**Calculated mean nearest-neighbour distance and work function of films with (110) faces**

Listed below are 9 films with (110) faces with their mean nearest-neighbour distance and work function. All values were computed with PBEsol using GPAW.

| crystal | crystal structure | film | mean nearest-neighbour distance (Å) | work function (eV) |
|---|---|---|---|---|
| LiBi(110) | P4/mmm | 14.1 Å | 3.075 | 3.9 |
| Si2Sn(110) | I4/mmm | 7.1 Å | 2.620 | 3.9 |
| WMo(110) | Cmme | 7.7 Å | 2.570 | 4.4 |
| LiZn(110) | CsCl type | 6.4 Å | 2.560 | 3.7 |
| Al5Ga2Cu7(110) | – | 14 Å, Ga at the surface | 2.553 | 4.6 |
| NiCu2(110) | Immm | 10.2 Å | 2.459 | 5.1 |
| Si5Pb(110) | C2/m | 11.6 Å | 2.393 | 5.0 |
| CoNiSi4(110) | I4_1/amd | 7.6 Å | 2.304 | 5.0 |
| MoC(110) | zinc blende | 8.2 Å | 1.958 | 5.0 |

A larger mean nearest-neighbour distance mostly goes with a smaller work function in these crystals. An exception is NiCu2(110): its mean nearest-neighbour distance is larger than that of CoNiSi4(110) (2.459 Å against 2.304 Å), yet its work function is larger (5.1 eV against 5.0 eV). Extremes of work function: maximum 5.1 eV (NiCu2(110)), minimum 3.7 eV (LiZn(110)). Similar mean nearest-neighbour distance does not imply similar work function: LiZn(110) and Al5Ga2Cu7(110) have values of mean nearest-neighbour distance of 2.560 Å and 2.553 Å, yet values of work function of 3.7 eV and 4.6 eV.